# Calculated maximum atomic spin moment, mean nearest-neighbour distance and band gap for crystals of space group Pmm2 that contain oxygen

For 6 crystals of space group Pmm2 that contain oxygen, I calculated the maximum atomic spin moment, mean nearest-neighbour distance and band gap with PBE in the unnamed plane-wave code, and the results are in the table below.

| crystal | max. spin moment of an atom (μB) | mean nearest-neighbour distance (Å) | band gap (eV) |
|---|---|---|---|
| Hf11VO24 | 0.741 | 2.026 | 0.36 |
| Zr11VO24 | 0.731 | 2.032 | 0.30 |
| Ti11VO24 | 0.618 | 1.868 | 0.19 |
| VSn11O24 | 0.141 | 2.004 | 0.00 |
| Zr2HfVO8 | 0.878 | 2.032 | 0.00 |
| AlGaCo2Ag2O6 | 2.381 | 2.003 | 0.00 |

Down the group, the band gap increases step by step: Ti11VO24 0.19 eV, Zr11VO24 0.30 eV, Hf11VO24 0.36 eV. No clear link shows up between the mean nearest-neighbour distance and the band gap in this set. Take Hf11VO24 and Zr2HfVO8. Their mean nearest-neighbour distance is almost equal (2.026 Å against 2.032 Å), while their band gap differs clearly (0.36 eV against 0.00 eV).

As usual for PBE, expect these band gaps to be smaller than measured ones.